Calculated band gap and effective hole mass of crystals that contain tin

The following table contains band gap and effective hole mass for 9 crystals that contain tin. The values were calculated with Quantum ESPRESSO at the rev-vdW-DF2 level.

\begin{tabular}{lrr}
\hline
crystal & band gap (eV) & hole mass (mₑ) \\
\hline
Ge2Sn2TeS3 (Pm) & 0.390 & 0.337 \\
Sn8Te5S3 (Cm) & 0.510 & 0.310 \\
Ge5Sn3TeSe7 (Pm) & 0.554 & 0.359 \\
CdSn3O4 (P3m1) & 0.780 & 0.484 \\
SnPbI4 (R-3m) & 1.889 & 0.856 \\
CdSnIBr3 (Cm) & 1.943 & 1.115 \\
V2Sn3O8 (C2) & 1.987 & 1.154 \\
GeSnF4 (P4/nmm) & 2.864 & 1.765 \\
SrSnF4 (P4/nmm) & 3.534 & 2.251 \\
\hline
\end{tabular}

The largest effective hole mass in the table is found for SrSnF4 (2.251 mₑ), the smallest for Sn8Te5S3 (0.310 mₑ). Where the effective hole mass is larger, the band gap is, as a rule, larger too. This tendency is not followed by Ge2Sn2TeS3 and Sn8Te5S3. Although Ge2Sn2TeS3 has the larger effective hole mass (0.337 mₑ against 0.310 mₑ), its band gap is smaller (0.390 eV against 0.510 eV). For the 3 crystals that contain tellurium, the effective hole mass averages 0.335 mₑ, whereas the remaining crystals average 1.271 mₑ.